### Data set on crystals of space group R-3m, with volume per atom and density

Listed are 14 crystals of space group R-3m with their volume per atom and density, as calculated in VASP with PBE. The mean atomic mass came from the formula, not from the calculations.

```
crystal	volume per atom (Å³)	density (g/cm³)	mean atomic mass (u)
W2B5	8.4	11.8	60.2
ReB6	8.9	6.7	35.9
Ta2C3	14.1	9.4	79.6
LiReS2	16.1	6.6	64.3
CoSn	16.5	8.9	88.8
Tl2H3	16.6	8.3	82.4
Ta2Al5	16.6	7.1	71.0
Ge2SbO3	18.0	4.8	52.5
Si3Sb2	21.5	5.1	65.6
Sb3P2	23.7	6.0	85.4
Sr2TeSe	34.5	4.6	95.5
Ca2Y	38.0	2.5	56.4
Rb2BrCl	40.4	2.9	71.6
KTmI4	41.4	4.8	119.3
```

In volume per atom, the table spanned 8.4 Å³ (W2B5) to 41.4 Å³ (KTmI4). Where the volume per atom was larger, the density was mostly lower. Against this tendency, CoSn had a larger volume per atom than ReB6 (16.5 Å³ and 8.9 Å³) but a higher density (8.9 g/cm³ and 6.7 g/cm³). Compared with ReB6, the crystal CoSn had the larger volume per atom and still the higher density. This followed from density being mean atomic mass over volume per atom: the atoms of CoSn averaged 88.8 u and those of ReB6 35.9 u. Likewise, Tl2H3 had a larger volume per atom than LiReS2 (16.6 Å³ against 16.1 Å³), while the density of Tl2H3 (8.3 g/cm³) was higher than that of LiReS2 (6.6 g/cm³). The higher density of Tl2H3 compared with LiReS2, despite its larger volume per atom, came from the mean atomic mass: 82.4 u for Tl2H3 against 64.3 u for LiReS2. Density is mean atomic mass over volume per atom, so the heavier atoms outweighed the extra volume.

With PBE, volumes tend to come out slightly too large and densities correspondingly slightly too low.